The table lists density of states near the Fermi level, transverse speed of sound and band gap for 13 crystals that contain nitrogen, calculated with PBE in Quantum ESPRESSO.

```
crystal	structure	DOS within 0.2 eV of the Fermi level (states/eV per atom)	transverse speed of sound (km/s)	band gap (eV)
HfN	rock salt	0.31	3.4	0.0
Hf3NbN4	Pm-3m	0.40	3.5	0.0
Ca3GeN	Pm-3m	0.76	3.5	0.0
ScV2BrN2	P-6m2	0.76	3.5	0.0
Hf3TiN4	Pm-3m	0.38	3.7	0.0
ZrHfN2	P-6m2	0.27	3.8	0.0
Hf2CN	P4/mmm	0.22	3.9	0.0
HfTiN2	P4/mmm	0.42	4.2	0.0
Nb4CN3	Pm-3m	0.48	4.3	0.0
Zr3NbN4	Pm-3m	0.42	4.5	0.0
HfTi2N3	P-3m1	0.37	4.5	0.0
Nb2MoCN2	P-6m2	0.32	4.8	0.0
Ti4CN3	Pm-3m	0.37	6.2	0.0
```

Sorting the entries by transverse speed of sound does not produce any recognizable order in density of states near the Fermi level. Mean transverse speed of sound: 4.8 km/s for the 4 crystals that contain carbon, 3.8 km/s for the remaining crystals. The largest value of transverse speed of sound is found for Ti4CN3, the smallest for HfN. The two values are 6.2 km/s and 3.4 km/s.